### Crystals of space group P-4m2, calculated band gap and formation energy

For 13 crystals of space group P-4m2, the table gives the band gap and formation energy, as calculated with PW91 in VASP.

```
crystal   band gap (eV)  formation energy (eV/atom)
ZrHfO4            4.243                     -3.5651
ZrTiO4            2.319                     -3.2061
ScTaO4            2.556                     -3.1443
TaAlO4            2.973                     -2.8208
ZrGeO4            0.899                     -2.3700
ZrHfS4            0.830                     -1.3528
HfSnSe4           0.000                     -0.6249
HfSiSe4           0.000                     -0.4906
HfSiC2            0.000                     -0.0381
Si3Ge4Sn          0.236                      0.0669
SiGeSn2           0.000                      0.0953
TaSi3Ge4          0.000                      0.3681
SiSn2C            0.000                      0.6623
```

The band gap tends to be smaller where the formation energy is higher. Counterexample: Si3Ge4Sn and HfSnSe4. Formation energy: 0.0669 eV/atom and -0.6249 eV/atom. Band gap: 0.236 eV and 0.000 eV. So Si3Ge4Sn has the higher formation energy and yet the larger band gap. The 5 crystals that contain oxygen have a mean band gap of 2.598 eV, the others one of 0.133 eV. PW91 band gaps: usually smaller than measured.